## Calculated volume per atom, Fermi velocity and formation energy of crystals that contain nitrogen

Listed below are 6 crystals that contain nitrogen together with their volume per atom, Fermi velocity and formation energy. Each value comes from a calculation with PBEsol in Quantum ESPRESSO.

```
crystal              volume per atom (Å³)  mean Fermi velocity (×10⁵ m/s)  formation energy (eV/atom)
Cu2NF (P-4m2)                        11.4                             3.6                     −0.1742
TaVN (P3m1)                          11.8                             4.8                     −0.9954
HfTiN2 (R3m)                         13.1                             4.8                     −1.5683
Ir2N (antifluorite)                  12.4                             5.5                      1.3996
Au2HgN (P4/mmm)                      21.9                             6.3                      0.8549
ZrTaCN (R3m)                         11.4                             7.7                     −1.2448
```

The volume per atom does not follow the formation energy in any clear way across this set.